# Crystals that contain fluorine and their calculated band gap, density and volume per atom

For 16 crystals that contain fluorine, the table reports band gap, density and volume per atom as obtained from calculations with PBEsol. These calculations were carried out in CP2K 2026.2. The column of mean atomic masses is derived from the formulas, not from the calculations.

| crystal | band gap (eV) | density (g/cm³) | mean atomic mass (u) | volume per atom (Å³) |
|---|---|---|---|---|
| LiHF2 (R-3m) | 8.0 | 2.243 | 11.5 | 8.50 |
| K2LiF6 (P-62m) | 0.0 | 2.591 | 22.1 | 14.18 |
| KNaF2 (R-3m) | 6.1 | 2.683 | 25.0 | 15.48 |
| Mg3CdF8 (Pm-3m) | 4.4 | 4.205 | 28.1 | 11.10 |
| CsF (rock salt) | 5.3 | 4.728 | 76.0 | 26.68 |
| NbPF (Cmmm) | 0.0 | 4.920 | 47.6 | 16.07 |
| Cu2SnF6 (P-31m) | 0.0 | 4.967 | 40.0 | 13.37 |
| MgCdF4 (P4/mmm) | 3.7 | 4.982 | 35.5 | 11.82 |
| ZnF2 (fluorite) | 3.2 | 5.474 | 34.5 | 10.45 |
| CsPbF3 (cubic perovskite) | 2.6 | 5.794 | 79.4 | 22.76 |
| NbAsF (Cmmm) | 0.0 | 6.051 | 62.3 | 17.09 |
| CsTlF3 (cubic perovskite) | 0.0 | 6.219 | 78.9 | 21.05 |
| BaGaO2F (P4/mmm) | 0.5 | 6.530 | 51.6 | 13.12 |
| PbF2 (fluorite) | 4.2 | 7.646 | 81.7 | 17.75 |
| HgPb3F8 (Pm-3m) | 3.0 | 8.019 | 81.2 | 16.81 |
| W2F5 (C2/c) | 0.0 | 8.200 | 66.1 | 13.38 |

Across the table, the volume per atom is largest for CsF and smallest for LiHF2. The two values are 26.68 Å³ and 8.50 Å³. Where the volume per atom is larger, the mean atomic mass is usually higher as well. The trend does not hold for K2LiF6 relative to MgCdF4. The volume per atom is larger for K2LiF6 (14.18 Å³) than for MgCdF4 (11.82 Å³). The mean atomic mass of K2LiF6 (22.1 u) is nonetheless lower than that of MgCdF4 (35.5 u).